Summary of maximum atomic spin moment and Fermi velocity across crystals that contain selenium

For 8 crystals that contain selenium, the table lists maximum atomic spin moment and Fermi velocity. These are calculated values, obtained with PBE in CP2K. The structures had already been relaxed with LDA before any of these calculations.

| crystal | max. spin moment of an atom (μB) | mean Fermi velocity (×10⁵ m/s) |
|---|---|---|
| CsTiSeO (Pmm2) | 0.968 | 2.216 |
| Cr2SeO (P-4m2) | 3.088 | 2.085 |
| Mn2SeO (I-4m2) | 3.427 | 1.674 |
| Fe2SeO (I-4m2) | 2.850 | 1.489 |
| CsTiSeS (Pmm2) | 1.160 | 1.344 |
| RbTiSeS (Pmm2) | 1.183 | 1.262 |
| KTiSeS (Pmm2) | 1.188 | 1.233 |
| CsTiTeSe (Pmm2) | 1.262 | 1.180 |

As far as this table goes, knowing the Fermi velocity of a crystal tells you little about its maximum atomic spin moment.

Calculations of this kind can't tell us whether all of these crystals can actually be made, and some of them exist only on paper.